We calculated the band gaps for 10 crystals that contain sodium using HSE06@PBE in GPAW 26.7.0, and the results are gathered in the table. The crystal structures were relaxed beforehand with PBEsol, a different method from the one used for the values here. No calculation is behind the mean atomic mass. It is fixed by the composition given in the formula.

```
crystal               mean atomic mass (u)  band gap (eV)
NaLiAsPN4 (I-4)                      23.98          5.470
Na2PdF6 (Fm-3m)                      29.60          4.285
NaLiSe2 (P-6m2)                      46.97          1.169
NaLiBr2 (P4/mmm)                     47.43          5.624
CsNaSn2Cl6 (P4/mmm)                  60.60          1.054
KNaTe (P4/nmm)                       63.23          2.800
RbNaBr2 (P4/mmm)                     67.07          4.857
Na3CaBiSe4 (P-43m)                   70.43          2.506
Na3LiI4 (Pm-3m)                      72.94          4.722
Cs3NaIBrCl2 (P4/mmm)                 87.43          4.550
```

Of all entries, NaLiBr2 has the largest band gap (5.624 eV) and CsNaSn2Cl6 has the smallest band gap (1.054 eV). In this table the mean atomic mass and the band gap show no clear relation to each other. Averaged over the 3 crystals that contain bromine, the band gap is 5.010 eV, compared with 3.144 eV for the rest.